We take 7 point defects in crystals that contain titanium and compare their density of states near the Fermi level and outward shift of the neighbours, calculated with r2SCAN using the unnamed code.

```
crystal,crystal structure,defect,DOS within 0.4 eV of the Fermi level (states/eV per atom),mean outward shift of neighbours (Å)
Ba2TiNbO6,P4/mmm,"Ti-on-Ba antisite, cell of 30 atoms",0.270,-0.01
Ti2CoNi2Si4,P3m1,"Ni vacancy (next to 5 Si and 3 Ti), cell of 35 atoms",0.339,-0.05
TiP,rock salt,"Ti vacancy, cell of 31 atoms",0.573,-0.05
TiPd5Si,P4/mmm,"Pd-on-Ti antisite, cell of 28 atoms",0.337,0.03
TiNbC2,P4/mmm,"Ti-on-Nb antisite, cell of 32 atoms",0.278,-0.02
Ti5SnN6,C2/m,"Sn-on-Ti antisite (site 2 of 3), cell of 24 atoms",0.431,0.00
Ti4As3,I-43d,"As-on-Ti antisite, cell of 28 atoms",0.682,0.02
```

Compare the Ni vacancy in Ti2CoNi2Si4 and the Pd-on-Ti antisite in TiPd5Si: the density of states near the Fermi level is almost equal (0.339 states/eV per atom against 0.337 states/eV per atom), the outward shift of the neighbours is not (−0.05 Å against 0.03 Å). In this table, density of states near the Fermi level and outward shift of the neighbours show no clear relation.